## Calculated distance to the site's neighbours and change in volume per atom of antimony-doped crystals

The 13 antimony-doped crystals considered here were each calculated with PBEsol, using the unnamed code, and their distance to the site's neighbours and change in volume per atom are collected in the table.

| crystal | crystal structure | defect | mean distance to neighbours (Å) | change in volume (%) |
|---|---|---|---|---|
| AlN | zinc blende | Sb-doped, cell of 54 atoms | 2.16 | 2.29 |
| HfS2 | I4_1/amd | Sb-doped, cell of 24 atoms | 2.95 | -0.09 |
| MgZnCdTe3 | P3m1 | Sb-doped, cell of 36 atoms | 2.74 | -0.33 |
| CdTe | P3_121 | Sb-doped, cell of 24 atoms | 2.75 | -0.24 |
| SiGe2Pb | P-4m2 | Sb-doped, cell of 32 atoms | 2.71 | 2.59 |
| HfSi2 | Cmcm | Sb-doped, cell of 30 atoms | 2.78 | 2.07 |
| Sn3Pb3Se5S | P3m1 | Sb-doped, cell of 48 atoms | 2.85 | 0.59 |
| AlAgSeS | R3m | Sb-doped, +3% biaxial strain in the (0001) plane, cell of 28 atoms | 2.70 | 1.31 |
| Zn3Te2Se | I-4m2 | Sb-doped, cell of 30 atoms | 2.56 | -0.10 |
| SiGe2Sn | R3m | Sb-doped, cell of 32 atoms | 2.69 | 2.05 |
| Si3Ge6SnPb2 | P31m | Sb-doped, cell of 36 atoms | 2.63 | -0.33 |
| GeSn2C | P-4m2 | Sb-doped, cell of 32 atoms | 2.44 | 0.45 |
| GaAs | zinc blende | Sb-doped, cell of 32 atoms | 2.74 | 3.01 |

The 3 crystals that contain tellurium have a mean change in volume per atom of -0.22 %, compared with 1.39 % for the remaining ones. The data do not indicate a systematic dependence of the distance to the site's neighbours on the change in volume per atom.